For 16 crystals of space group Cm we calculated the density and volume per atom with PET-MAD-S 1.6+D3(BJ) in UPET, and the results are gathered in the table below. Note on the columns: the mean atomic mass follows from the formula alone and does not depend on the calculations.

| crystal | density (g/cm³) | volume per atom (Å³) | mean atomic mass (u) |
|---|---|---|---|
| MoSeS | 5.92 | 19.3 | 69 |
| Bi2Sb2Te3Se3 | 6.91 | 30.8 | 128 |
| GaIn3Te2Se2 | 5.44 | 31.6 | 103 |
| BiSb3Te6 | 6.66 | 33.4 | 134 |
| AlIn3As4 | 5.25 | 26.5 | 84 |
| Bi2IBr | 6.78 | 38.3 | 156 |
| SiGe3C4 | 5.35 | 11.4 | 37 |
| Al3BN4 | 3.34 | 9.2 | 18 |
| Sc3GaN4 | 4.26 | 12.7 | 33 |
| Mo4Se7S | 6.58 | 20.4 | 81 |
| Al5Ga3As8 | 4.35 | 22.5 | 59 |
| AlB3N4 | 3.44 | 7.0 | 14 |
| MgCd5S6 | 4.40 | 24.5 | 65 |
| YInN2 | 7.18 | 13.4 | 58 |
| Cd3Hg3Te5Se | 6.80 | 33.7 | 138 |
| MgCdTeS | 4.35 | 28.3 | 74 |

On the whole, the density follows the mean atomic mass: where the mean atomic mass is higher, the density tends to be higher too. One exception to this is GaIn3Te2Se2, which has a higher mean atomic mass than YInN2 (103 u against 58 u), yet its density of 5.44 g/cm³ is lower than the 7.18 g/cm³ of YInN2.

The comparison between GaIn3Te2Se2 and YInN2 shows that heavier atoms do not guarantee a higher density. In GaIn3Te2Se2 the volume per atom is 31.6 Å³ against 13.4 Å³, which is enough to make it the less dense crystal, as density is mean atomic mass over volume per atom. Likewise, MgCdTeS has a higher mean atomic mass than SiGe3C4, with 74 u against 37 u, and still its density of 4.35 g/cm³ is lower than the 5.35 g/cm³ found for SiGe3C4. Although the atoms of MgCdTeS are heavier, it is the less dense of the two because they take up more room, with a volume per atom of 28.3 Å³ against 11.4 Å³ for SiGe3C4. Since density is the mean atomic mass divided by the volume per atom, this explains the difference. The 4 crystals that contain aluminium have a mean density of 4.09 g/cm³, while the others average 5.89 g/cm³. Looking at the density, the values span from 3.34 g/cm³ for Al3BN4 to 7.18 g/cm³ for YInN2.